Below are density of states near the Fermi level and work function of 12 films that contain aluminium. All values come from PBE calculations run in GPAW. Before these runs, all structures were relaxed using PBEsol.

```
crystal           crystal structure                     film  DOS within 0.2 eV of the Fermi level (states/eV per atom)  work function (eV)
Ti2Al7Pt6(10-10)                  –  11 Å, Ti at the surface                                                       0.56                4.07
TiAl3(100)                   I4/mmm                    7.6 Å                                                       0.74                4.35
TiAl2Cu(100)                 Pmn2_1                    6.2 Å                                                       0.67                4.37
Ti2Al3Ga3(100)                    –   8 Å, Al at the surface                                                       0.73                4.39
Al5Cu(100)                     Cmmm                    7.9 Å                                                       0.41                4.39
Ti5Al2Ge8(010)                    –  11 Å, Al at the surface                                                       0.70                4.42
Al2Cu3(100)                    C2/m                   10.6 Å                                                       0.30                4.44
AlCo(001)                     P2_13                    6.8 Å                                                       1.35                4.54
Al2GaCo2(11-20)                P3m1                    8.0 Å                                                       0.86                4.56
Al5Co2(110)                       –  10 Å, Co at the surface                                                       0.62                4.57
Al3CuPt(11-20)                 P3m1                    8.4 Å                                                       0.29                4.64
Al2CoRu(110)                 P4/mmm                    4.1 Å                                                       1.49                4.71
```

The density of states near the Fermi level ranges from 0.29 states/eV per atom for Al3CuPt(11-20) to 1.49 states/eV per atom for Al2CoRu(110). The work function and the density of states near the Fermi level show no clear relation in this table. AlCo(001) (work function 4.54 eV, density of states near the Fermi level 1.35 states/eV per atom) and Al2GaCo2(11-20) (work function 4.56 eV, density of states near the Fermi level 0.86 states/eV per atom) match in work function but not in density of states near the Fermi level.